Films that contain germanium and their minimum direct gap and electron affinity

Below are minimum direct gap and electron affinity of 19 films that contain germanium, calculated with HSE06@PBE using GPAW 26.7.0. The structures used here had earlier been relaxed with r2SCAN.

```
crystal          crystal structure                              film  minimum direct gap (eV)  electron affinity (eV)
GeSiC2(100)                  P-4m2                   4.7 Å, H-capped                    3.816                    1.80
Li2GeO3(100)                Cmc2_1                             4.8 Å                    5.514                    1.82
CsGeCl3(11-20)                 R3m                            11.6 Å                    3.630                    2.60
CsGeBr2Cl(010)                  Cm                            12.0 Å                    3.465                    2.80
SiGe2Sn(110)                 I-42d                   6.3 Å, H-capped                    2.030                    3.03
Si4GeSn(11-20)                P3m1                   8.1 Å, H-capped                    1.791                    3.21
Si2Ge2H(0001)                    –  13 Å, H-capped, H at the surface                    1.436                    3.36
GeSnN2(010)                   Ima2                            11.5 Å                    1.656                    3.47
GeSe2O6(010)                P2_1/c                             7.0 Å                    5.018                    3.59
Si3Ge(110)                    Cmcm                  19.0 Å, H-capped                    1.459                    3.59
GeSnTeSe(11-20)                R3m                             4.2 Å                    1.796                    3.70
MgGeN2(11-20)                  R3m                             8.0 Å                    1.881                    3.95
Li2GePbS4(100)               I-42m                             6.5 Å                    2.825                    4.12
CdGeP2(110)                  I-42d                             8.1 Å                    1.714                    4.21
SiGeO4(001)                   P2_1                             7.0 Å                    4.897                    4.54
Ge2SnN4(010)                P2_1/m                             8.0 Å                    1.262                    5.32
CdGeO3(11-20)                 R-3c                             7.9 Å                    2.445                    5.32
ZrGeO4(010)                   Cmmm                            10.0 Å                    2.680                    5.58
GeSnO4(010)                   Cmmm                             6.6 Å                    2.976                    6.07
```

The largest electron affinity in the table belongs to GeSnO4(010), at 6.07 eV, and the smallest to GeSiC2(100), at 1.80 eV. The electron affinity and the minimum direct gap of these crystals vary independently, as far as the table shows.